Here we compare change in volume per atom, maximum gap near the Fermi level and distance to the site's neighbours for 8 point defects in crystals that contain nitrogen. The values come from calculations with LDA, run in VASP 6.6.1.

| crystal | crystal structure | defect | change in volume (%) | max. gap near the Fermi level (eV) | mean distance to neighbours (Å) |
|---|---|---|---|---|---|
| Sc2InN3 | P-3m1 | 16.7% O | 0.94 | 0.553 | 2.361 |
| ScGaN2 | R-3m | C-doped, cell of 28 atoms | 0.87 | 1.069 | 2.168 |
| Sc3InN4 | Cmmm | Hg-doped, cell of 32 atoms | 0.64 | 0.391 | 2.371 |
| Ga5InN6 | P3m1 | 5.56% C | 0.50 | 1.129 | 1.949 |
| GaN | Cmc2_1 | 12.5% C, +1.2% biaxial strain in the (11-20) plane | 0.24 | 1.729 | 1.949 |
| ZnSiN2 | P3m1 | Al-doped, cell of 36 atoms | -0.28 | 1.173 | 1.863 |
| ScInN2 | Pmmn | 12.5% Mg | -0.37 | 1.896 | 2.257 |
| Ga2InN3 | P3m1 | Si-doped, cell of 24 atoms | -0.90 | 0.626 | 1.799 |

- As a rule, a larger distance to the site's neighbours goes with a larger change in volume per atom. Some crystals may not follow it.
- One exception is ScInN2 with 12.5% Mg compared with Ga5InN6 with 5.56% C. The distance to the site's neighbours of ScInN2 with 12.5% Mg is larger (2.257 Å against 1.949 Å). Its change in volume per atom, -0.37 %, is still smaller than the 0.50 % of Ga5InN6 with 5.56% C.
- Of all the crystals here, Sc2InN3 with 16.7% O has the largest change in volume per atom. Its value is 0.94 %. The smallest change in volume per atom is that of Si-doped Ga2InN3, -0.90 %.
- The 4 crystals that contain scandium have a mean change in volume per atom of 0.52 %. The others average -0.11 %.